All entries are calculated values: the longitudinal speed of sound, formation energy and density of 11 crystals that contain gallium, computed with SevenNet-l3i5 using SevenNet.

| crystal | longitudinal speed of sound (km/s) | formation energy (eV/atom) | density (g/cm³) |
|---|---|---|---|
| Ga4In4As3P5 (Cm) | 4.736 | -0.3027 | 4.706 |
| Ga2FeCo (P2_1) | 4.333 | -0.1694 | 8.116 |
| Na3Ga2Tl3N6 (P-6) | 3.657 | 0.3748 | 6.631 |
| GaInSb2 (P-4m2) | 3.121 | -0.1229 | 5.368 |
| ScAlGaInO6 (Cm) | 6.814 | -2.4831 | 4.807 |
| Ga7Sb2As5 (R3m) | 4.136 | -0.2687 | 5.178 |
| ScAlGa2O6 (Cm) | 7.326 | -2.5417 | 4.523 |
| Y6AlGaN8 (C2/m) | 6.882 | -1.3447 | 5.742 |
| Ga2Pd3Sn2 (Cm) | 3.533 | -0.4652 | 8.511 |
| Al3Ga3SbAs5 (P3m1) | 4.677 | -0.3593 | 4.383 |
| ScGa3O6 (R3) | 7.129 | -2.2248 | 5.517 |

The longitudinal speed of sound ranges from 3.121 km/s for GaInSb2 to 7.326 km/s for ScAlGa2O6. A higher longitudinal speed of sound is, for most entries, accompanied by a lower formation energy. This does not apply to every pair. Ga2FeCo has a higher longitudinal speed of sound than Ga2Pd3Sn2 (4.333 km/s and 3.533 km/s) and nevertheless a higher formation energy (-0.1694 eV/atom and -0.4652 eV/atom). Not all of these crystals are necessarily makeable, and calculations of this kind do not decide the matter. Some exist only on paper.